Here are change in volume per atom, substitution energy and maximum gap near the Fermi level for 8 selenium-doped crystals. The calculations used r2SCAN+D4 and were carried out in the unnamed code.

```
crystal    crystal structure                      defect  change in volume (%)  substitution energy (eV)  max. gap near the Fermi level (eV)
Ag3AsS4               Pmn2_1  Se-doped, cell of 32 atoms                  0.72                       0.2                                 0.9
Al4SbAs2P              P-42m  Se-doped, cell of 64 atoms                  0.27                       0.5                                 1.0
InN                 wurtzite  Se-doped, cell of 48 atoms                  0.21                       4.5                                 0.4
In2S3                   R-3c  Se-doped, cell of 40 atoms                  0.71                       0.4                                 1.0
Zn2In2S5                 R3m  Se-doped, cell of 36 atoms                  0.64                       0.4                                 0.4
Ca2Ga2O5                Ima2  Se-doped, cell of 36 atoms                  9.02                       5.3                                 2.6
AlAgO2                  R-3m  Se-doped, cell of 52 atoms                  3.40                       5.4                                 1.7
ZnAl2O4               spinel  Se-doped, cell of 28 atoms                  5.99                       6.6                                 2.9
```

For the 3 crystals that contain oxygen, the maximum gap near the Fermi level averages 2.4 eV. For all others it averages 0.7 eV. Where the change in volume per atom is larger, the maximum gap near the Fermi level is usually larger too. Se-doped Ag3AsS4 and Se-doped Al4SbAs2P run against this tendency. The change in volume per atom of Se-doped Ag3AsS4 is larger, at 0.72 % against 0.27 %. Yet its maximum gap near the Fermi level is smaller, at 0.9 eV against 1.0 eV.

Defect energies use the pure elements as the reference for exchanged atoms. Every defect is neutral.